The table that follows gathers 13 single layers that contain selenium together with their work function and maximum atomic spin moment. The values are not measured but calculated, with rev-vdW-DF2 as implemented in VASP.

```
crystal,work function (eV),max. spin moment of an atom (μB)
MnGe2Se4,5.30,2.9
CrAsSe4,5.72,2.3
FeBi2Se4,5.09,3.3
HfVSe4,5.57,1.2
Fe2NiSe3,4.58,0.1
NbCrSe2S2,5.47,2.4
CoMoSe2S2,5.12,0.7
CoBi2Se4,4.77,0.9
MnSeS,5.51,2.7
CrPt3Se8,5.54,2.7
NbCrSe4,5.30,2.5
TaCrSe4,5.28,2.6
MnPSe3,5.03,4.0
```

For these crystals, work function and maximum atomic spin moment seem to vary independently of one another. The 3 crystals that contain manganese have a mean maximum atomic spin moment of 3.2 μB, the others one of 1.9 μB.